The following table holds calculated mean nearest-neighbour distance, formation energy and density for 7 crystals that contain sulfur. We run all calculations with PBEsol in Quantum ESPRESSO. The calculations do not establish that each crystal can be made, and a few of them exist only on paper.

```
crystal      structure  mean nearest-neighbour distance (Å)  formation energy (eV/atom)  density (g/cm³)
Ag2HgSnTe3S         Cc                               2.5963                     -0.1084              6.5
Pb2TeS            R-3m                               3.0306                     -0.4501              8.2
Pb2SeS           Fd-3m                               2.9795                     -0.5498              8.1
In2S3             R-3c                               2.5556                     -0.5904              4.9
MnS2              Pa-3                               2.2588                     -0.6220              4.9
Ca2Cd2SO3       P4/mmm                               2.3049                     -1.7174              5.1
Ba2Hf2S3O3        Fmmm                               2.4131                     -2.6098              6.7
```

As a rule, where the density is higher, the mean nearest-neighbour distance is larger too. One departure is seen for Ca2Cd2SO3, whose density of 5.1 g/cm³ is higher than the 4.9 g/cm³ of In2S3, while its mean nearest-neighbour distance of 2.3049 Å is smaller than the 2.5556 Å of In2S3.